## Mean nearest-neighbour distance and density of crystals that contain zinc

This table holds calculated values of the mean nearest-neighbour distance and density for 10 crystals that contain zinc. The calculations were done in CP2K 2026.2 at the PBE level.

```
crystal      structure  mean nearest-neighbour distance (Å)  density (g/cm³)
ZnPb2Te3        I4/mmm                                2.931            7.373
YZnPt             I4mm                                2.855            9.879
ZnPd2             Pnma                                2.606           10.304
Ta3Nb3Zn4         Amm2                                2.552           10.754
Zn3Hg5SeS7        P3m1                                2.493            6.258
Zn7Te2Se2S3       Imm2                                2.439            4.823
Zn3Se2S           P3m1                                2.423            4.733
Ti4ZnPbC2        P-6m2                                2.347            6.760
ZnCdSn2O4         Amm2                                2.145            6.123
Zn2CdO3         P6_3mc                                2.027            5.812
```

Crystals with a higher density mostly have a larger mean nearest-neighbour distance as well, although this is a tendency rather than a strict rule. An exception appears with Ta3Nb3Zn4 and ZnPb2Te3. The mean nearest-neighbour distance of Ta3Nb3Zn4 is smaller (2.552 Å, against 2.931 Å for ZnPb2Te3), even though Ta3Nb3Zn4 has the higher density (10.754 g/cm³, against 7.373 g/cm³).

We should remember that volumes from PBE tend to be slightly too large, which makes the densities slightly too low.